Formation energy, mean nearest-neighbour distance and density of crystals of space group Cm that contain sulfur

The following 10 crystals of space group Cm that contain sulfur are listed with their formation energy, mean nearest-neighbour distance and density, as calculated with PBEsol in the program VASP. The column for mean atomic mass is derived from the formula rather than from the calculations.

```
crystal,formation energy (eV/atom),mean nearest-neighbour distance (Å),density (g/cm³),mean atomic mass (u)
La4C4SO3,-1.6227,2.0128,5.138,57.0
HfPtTe2S2,-0.7451,2.5047,8.132,115.5
ZnGaCuS3,-0.6631,2.2733,4.378,49.1
Cd2Hg6SeS7,-0.2830,2.5476,6.973,108.2
CdFeSeS,-0.2681,2.3510,5.103,69.8
CdCu2PbTeS3,-0.2576,2.3828,5.916,83.8
Ge4Se3S5,-0.2051,2.4423,4.708,57.3
Hg5PbSe3S3,-0.1910,2.5912,7.572,128.6
Cd2Cu4Sn2Te7S,-0.1880,2.5269,6.024,102.6
Hg10TeSe8S,-0.1841,2.6439,7.962,139.9
```

Of the crystals in the table, Hg10TeSe8S has the highest formation energy at -0.1841 eV/atom, and La4C4SO3 has the lowest, at -1.6227 eV/atom. There is a tendency for a higher formation energy to go with a larger mean nearest-neighbour distance.

One counterexample is CdFeSeS, whose formation energy of -0.2681 eV/atom is higher than that of HfPtTe2S2 (-0.7451 eV/atom), although its mean nearest-neighbour distance, 2.3510 Å, is smaller than the 2.5047 Å of HfPtTe2S2. A mean formation energy of -0.2263 eV/atom is found for the 5 crystals that contain selenium, against -0.6953 eV/atom for all other entries.